## Minimum direct gap, volume per atom and density of crystals of space group I4/mmm that contain oxygen, calculated values

Here are the calculated minimum direct gap, volume per atom and density for 13 crystals of space group I4/mmm that contain oxygen, obtained with PBEsol in Quantum ESPRESSO. The mean atomic mass in the table is not a calculated result. It follows from the formula.

```
crystal    minimum direct gap (eV)  volume per atom (Å³)  mean atomic mass (u)  density (g/cm³)
Bi2SO2                         1.6                  17.4                  96.4             9.18
Ba3Bi2O6                       0.9                  19.1                  84.2             7.33
InO                            0.6                  18.0                  65.4             6.03
Cu4Cl2O                        0.7                  14.3                  48.7             5.66
Mg3Cd2O5                       2.1                  11.1                  37.8             5.63
Y2SeO2                         2.5                  17.2                  57.8             5.59
Ta2O5                          1.6                  18.9                  63.1             5.56
GaO                            1.5                  13.7                  42.9             5.20
RbCuO                          1.2                  21.2                  55.0             4.32
Ca4Sb2O                        1.1                  24.8                  60.0             4.02
Ca5Se4O                        1.7                  23.3                  53.2             3.80
Nb2O5                          1.0                  18.8                  38.0             3.36
K2Na2Cl2O                      1.2                  25.8                  30.2             1.94
```

The density is highest for Bi2SO2 (9.18 g/cm³) and lowest for K2Na2Cl2O (1.94 g/cm³). In most cases, the crystal with the higher density also has the higher mean atomic mass. Not every pair follows the tendency. Mg3Cd2O5 has a higher density than Ca4Sb2O (5.63 g/cm³ against 4.02 g/cm³), yet its mean atomic mass of 37.8 u is lower than the 60.0 u of Ca4Sb2O. Ca4Sb2O is less dense than Mg3Cd2O5 because its volume per atom is larger, 24.8 Å³ against 11.1 Å³. This holds although its atoms are heavier, as density is mean atomic mass over volume per atom.